Below are the Young's modulus, maximum zone-centre phonon frequency without LO shift, mean nearest-neighbour distance and density of 18 crystals that contain oxygen. All values come from PET-OMAD-S calculations run in UPET 0.3.1. These results do not tell us which of the crystals can be made. Some of them exist only on paper.

| crystal | structure | Young's modulus (GPa) | max. phonon at Γ, no LO shift (cm⁻¹) | mean nearest-neighbour distance (Å) | density (g/cm³) |
|---|---|---|---|---|---|
| ZrTiO4 | I4_1/amd | 150.6 | 892.0 | 1.85 | 4.62 |
| YAsO4 | I4_1/amd | 148.8 | 850.9 | 1.82 | 4.78 |
| NaMoSO | R3m | 127.0 | 497.2 | 2.26 | 5.20 |
| Cs3TaO8 | I-42m | 29.5 | 882.0 | 1.89 | 5.31 |
| Sr6HfO8 | Fm-3m | 148.2 | 566.6 | 2.33 | 5.43 |
| MoSiO4 | Cmmm | 399.8 | 863.3 | 1.82 | 5.59 |
| Li3In2CoO6 | C2/m | 132.8 | 528.7 | 2.01 | 5.63 |
| WMoO6 | P2_1 | 110.8 | 1003.0 | 1.78 | 5.69 |
| Re2MoO9 | Cmmm | 277.6 | 854.3 | 1.87 | 5.80 |
| LiInO2 | I4_1/amd | 164.3 | 555.1 | 2.17 | 5.83 |
| V4C3O | Cmmm | 400.3 | 789.7 | 2.01 | 6.03 |
| MgZnSn2O6 | R3 | 166.0 | 605.5 | 2.04 | 6.17 |
| InHO2 | Pmn2_1 | 171.8 | 1927.0 | 1.43 | 6.18 |
| CaWO4 | I4_1/a | 76.3 | 897.2 | 1.90 | 6.22 |
| NbBiO4 | Cmmm | 159.3 | 724.5 | 2.04 | 7.21 |
| Ba2HfTiO6 | Fm-3m | 256.8 | 771.0 | 2.17 | 7.40 |
| CdO | rock salt | 131.4 | 263.3 | 2.35 | 8.23 |
| HfSO | P2_13 | 151.8 | 595.0 | 2.23 | 8.42 |

For this set of crystals, knowing the density tells us little about the Young's modulus. The density barely differs between MoSiO4 (5.59 g/cm³) and Li3In2CoO6 (5.63 g/cm³), yet the Young's modulus is 399.8 GPa for the first and 132.8 GPa for the second.